Table of change in volume per atom and distance to the site's neighbours for chlorine-doped crystals

The table below lists the change in volume per atom and distance to the site's neighbours of 15 chlorine-doped crystals, all calculated with PBEsol in VASP 6.6.1.

| crystal | crystal structure | defect | change in volume (%) | mean distance to neighbours (Å) |
|---|---|---|---|---|
| PtSnTe2S2 | Cm | Cl-doped, cell of 24 atoms | −1.174 | 2.74 |
| PbTe | rock salt | Cl-doped, cell of 32 atoms | −0.456 | 3.25 |
| HfSnS4 | P2_1 | Cl-doped, cell of 24 atoms | −0.030 | 2.68 |
| Pb4SeS3 | Pm-3m | Cl-doped, cell of 32 atoms | 0.057 | 3.03 |
| TiWBSe | P-6m2 | Cl-doped, cell of 32 atoms | 0.310 | 2.80 |
| GaSb | zinc blende | Cl-doped, cell of 32 atoms | 0.884 | 2.71 |
| Cd2TeSe | P3m1 | Cl-doped, cell of 36 atoms | 1.224 | 2.85 |
| BiSbO4 | Cmmm | Cl-doped, cell of 24 atoms | 2.354 | 2.52 |
| Hf2TiCN2 | P3m1 | Cl-doped, cell of 24 atoms | 3.277 | 2.43 |
| RuO2 | P4_2/mnm | Cl-doped, cell of 24 atoms | 3.857 | 2.20 |
| Be4TeO7 | F-43m | Cl-doped, cell of 48 atoms | 4.060 | 1.97 |
| Fe3PO7 | R3m | Cl-doped, cell of 33 atoms | 4.335 | 2.05 |
| InCuO2 | R-3m | Cl-doped, cell of 28 atoms | 4.549 | 2.03 |
| Zr3GeO8 | Cmmm | Cl-doped, cell of 24 atoms | 4.764 | 2.48 |
| MgZnO2 | C2/m | Cl-doped, cell of 32 atoms | 6.166 | 2.40 |

Of all the crystals here, Cl-doped MgZnO2 has the largest change in volume per atom (6.166 %), while Cl-doped PtSnTe2S2 has the smallest (−1.174 %). On the whole, the change in volume per atom falls as the distance to the site's neighbours rises: where the distance to the site's neighbours is larger, the change in volume per atom is usually smaller. Not every pair follows the trend. Compare Cl-doped Cd2TeSe and Cl-doped HfSnS4: the distance to the site's neighbours is 2.85 Å for Cl-doped Cd2TeSe and 2.68 Å for Cl-doped HfSnS4, while the change in volume per atom is 1.224 % and −0.030 %, so here the change in volume per atom is larger for the crystal whose distance to the site's neighbours is larger. Grouping the crystals gives the following means for the change in volume per atom: 4.298 % for the 7 that contain oxygen, and 0.512 % for the remainder.